## Computed electron affinity and minimum direct gap of films with (100) faces that contain germanium

The table lists 14 films with (100) faces that contain germanium together with their electron affinity and minimum direct gap. All values were calculated with PBE in CP2K. The atomic positions and cell shapes had already been relaxed with PBEsol. The present calculations start from those structures.

| crystal | crystal structure | film | electron affinity (eV) | minimum direct gap (eV) |
|---|---|---|---|---|
| BaMgGe(100) | P4/nmm | 4.6 Å | 1.761 | 0.390 |
| Si5Ge(100) | Imm2 | 7.8 Å, H-capped | 3.340 | 1.242 |
| Si3Ge(100) | C2/m | 6.3 Å, H-capped | 3.380 | 1.552 |
| SiGe(100) | I-4m2 | 7.9 Å, H-capped | 3.397 | 1.206 |
| SiGe2Sn(100) | Pmn2_1 | 8.2 Å, H-capped | 3.436 | 1.125 |
| LiGeBO4(100) | I-4 | 11.3 Å | 3.759 | 3.542 |
| SiGe3Sn2(100) | Imm2 | 6.3 Å, H-capped | 3.764 | 0.773 |
| ZrGeO4(100) | I-4m2 | 7.6 Å | 3.798 | 3.027 |
| SiGeN2O(100) | P2_1 | 19.2 Å | 3.847 | 3.204 |
| Si3Ge2C(100) | Imm2 | 3.6 Å | 4.171 | 1.321 |
| Sc2GeTe2Se2(100) | Imm2 | 11.2 Å | 4.183 | 0.785 |
| Si2GeC(100) | Pmn2_1 | 10.1 Å | 4.697 | 0.724 |
| Si3GeC2(100) | Imm2 | 9.4 Å | 4.799 | 0.596 |
| GeO2(100) | P4_2/mnm | 4.4 Å | 6.186 | 2.671 |

We find no clear trend connecting minimum direct gap and electron affinity for these crystals. For the electron affinity, the two ends of the range are GeO2(100) and BaMgGe(100). GeO2(100) sits at the top with 6.186 eV, and BaMgGe(100) sits at the bottom with 1.761 eV.